Minimum direct gap and volume per atom of crystals that contain germanium

We calculated the minimum direct gap and volume per atom of 10 crystals that contain germanium. The method was PBE+D3(BJ). The calculations ran in SIESTA 5.4.2. The column with the mean atomic mass needs no calculation. The formula determines it.

| crystal | minimum direct gap (eV) | mean atomic mass (u) | volume per atom (Å³) |
|---|---|---|---|
| CsGeBr2Cl (Cm) | 0.723 | 80 | 33.25 |
| NaAgGeS3 (P2_1) | 1.428 | 50 | 23.66 |
| KAgGeS3 (P2_1) | 1.857 | 53 | 24.34 |
| KAgGeF6 (F-43m) | 2.131 | 37 | 17.36 |
| Mg3GeO4 (Cmmm) | 2.257 | 26 | 10.64 |
| Mg2GeSnO6 (R3) | 2.263 | 34 | 10.75 |
| CaGeO3 (R-3c) | 2.753 | 32 | 14.56 |
| Si3Ge3N8 (R3) | 2.946 | 30 | 10.62 |
| GeO2 (P3_221) | 2.952 | 35 | 13.39 |
| GeSiC2 (P3m1) | 3.071 | 31 | 11.26 |

As a rule, a higher mean atomic mass goes with a larger volume per atom in this table. The tendency does not hold for Mg2GeSnO6 and CaGeO3. The mean atomic mass of Mg2GeSnO6 is 34 u, that of CaGeO3 is 32 u. The volume per atom of Mg2GeSnO6 is 10.75 Å³, that of CaGeO3 is 14.56 Å³, so it is smaller for Mg2GeSnO6. No crystal in the table has a volume per atom above that of CsGeBr2Cl, which is 33.25 Å³. No crystal has one below that of Si3Ge3N8, which is 10.62 Å³. These calculations do not settle whether each crystal can be made. Several may exist only on paper.